The table that follows gives calculated values of distance to the site's neighbours and change in volume per atom for 19 point defects in crystals that contain selenium. All calculations were run in Quantum ESPRESSO with PBE.

| crystal | crystal structure | defect | mean distance to neighbours (Å) | change in volume (%) |
|---|---|---|---|---|
| Zn6SeS5 | P3m1 | B-doped, cell of 36 atoms | 1.9840 | −1.8 |
| LaSeBr | Pnma | 12.5% S | 3.3708 | −1.6 |
| ZnCdTeSe | P3m1 | As-doped, cell of 36 atoms | 2.4832 | −1.6 |
| MgGeSeS | Pmm2 | Cu-doped, cell of 32 atoms | 2.7892 | −1.4 |
| Pb8Te7Se | C2/m | 12.5% Sb | 3.1577 | −1.0 |
| InMo3Se3 | P6_3/m | Cr-doped, cell of 28 atoms | 2.6280 | −0.9 |
| Zn2HgSeS2 | P3m1 | 25% Al | 2.4388 | −0.8 |
| Cd2HgSeS2 | P3m1 | Al-doped, cell of 24 atoms | 2.3359 | −0.7 |
| InSe | rock salt | Cd-doped, cell of 32 atoms | 2.8973 | −0.7 |
| Zn5SeS4 | R3m | 5% Li | 2.4222 | −0.4 |
| Zn2SeS | P3m1 | 5.56% Li | 2.4481 | −0.1 |
| RbKPt4Se6 | R3m | Pd-doped, cell of 24 atoms | 2.5558 | 0.0 |
| Li2Se | antifluorite | Cl-doped, cell of 48 atoms | 2.7445 | 0.2 |
| MgHgSe2 | R3m | 25% As | 2.6442 | 0.3 |
| GaAgSe2 | I-42d | Mn-doped, cell of 32 atoms | 2.5640 | 0.4 |
| GaCuSe2 | I-42d | Ge-doped, cell of 32 atoms | 2.5764 | 1.0 |
| Zn8SeS7 | Pm | 6.25% Al | 2.3170 | 1.4 |
| CdHgTeSe | Pmm2 | 25% Cl | 3.0945 | 1.8 |
| CoSe2 | Pa-3 | 6.25% Te | 2.5510 | 2.0 |

Across these crystals, change in volume per atom and distance to the site's neighbours appear to vary independently of one another. Of the crystals listed, LaSeBr with 12.5% S has the largest distance to the site's neighbours, at 3.3708 Å, and B-doped Zn6SeS5 the smallest, at 1.9840 Å.